The table below gives gap between filled and empty levels and maximum atomic spin moment for 10 point defects in crystals that contain scandium. All values were obtained from PBE calculations carried out in CP2K. The crystal structures had been relaxed with PBEsol before these calculations.

```
crystal     crystal structure                                      defect  gap between filled and empty levels (eV)  max. spin moment of an atom (μB)
Sc2AlGaN4                P3m1            N interstitial, cell of 33 atoms                                     0.325                             0.393
Sc2AlGaO6                  R3                  Pb-doped, cell of 40 atoms                                     0.294                             0.400
ScAl4InN6                  Cm                  Cd-doped, cell of 36 atoms                                     0.111                             0.441
ScAlO3                    R3c                Al vacancy, cell of 39 atoms                                     0.056                             0.450
LuScSi2O7                  C2                  Cl-doped, cell of 33 atoms                                     0.491                             0.511
BaScIO2                  Cmcm                  Te-doped, cell of 30 atoms                                     0.084                             0.732
Ba2ScCuO4              P4/mmm           Sc interstitial, cell of 33 atoms                                     0.794                             0.738
LaScTa2O8                  Cm                   N-doped, cell of 24 atoms                                     0.869                             0.801
ScAl2In3N6               P3m1  In vacancy (site 3 of 3), cell of 35 atoms                                     0.159                             0.830
Sc2SO2               P6_3/mmc                  Ti-doped, cell of 30 atoms                                     0.000                             0.932
```

The values of the maximum atomic spin moment span a range between the N interstitial in Sc2AlGaN4, at 0.393 μB, and Ti-doped Sc2SO2, at 0.932 μB. The data give no clear sign that the gap between filled and empty levels depends on the maximum atomic spin moment.